Listed below are 7 crystals that contain carbon with their density and mean nearest-neighbour distance. These are calculated values, obtained with PET-OMAD-S in UPET. The mean atomic mass is simply derived from the formula and is not a calculated result.

```
crystal      structure  density (g/cm³)  mean nearest-neighbour distance (Å)  mean atomic mass (u)
LiC               Immm              1.4                                1.719                  9.48
AlInCO            P3m1              5.2                                1.988                 42.45
SiGe5C4             Cm              5.4                                1.919                 43.93
V5CN4             R-3m              6.3                                2.024                 32.27
Ti3Ta2NbC6        P2/m              8.9                                2.161                 55.87
Mo6C5             C2/m              9.0                                2.128                 57.80
Ta2Nb5WC2N6       I4mm             11.0                                2.182                 69.90
```

- Crystals with a larger mean nearest-neighbour distance tend, on the whole, to have a higher density as well.
- For AlInCO and SiGe5C4 the tendency is reversed. The mean nearest-neighbour distance is 1.988 Å for AlInCO and 1.919 Å for SiGe5C4, while the density is 5.2 g/cm³ and 5.4 g/cm³, so that the density of AlInCO is lower despite its larger mean nearest-neighbour distance.
- The highest density belongs to Ta2Nb5WC2N6 (11.0 g/cm³), and the lowest density to LiC (1.4 g/cm³).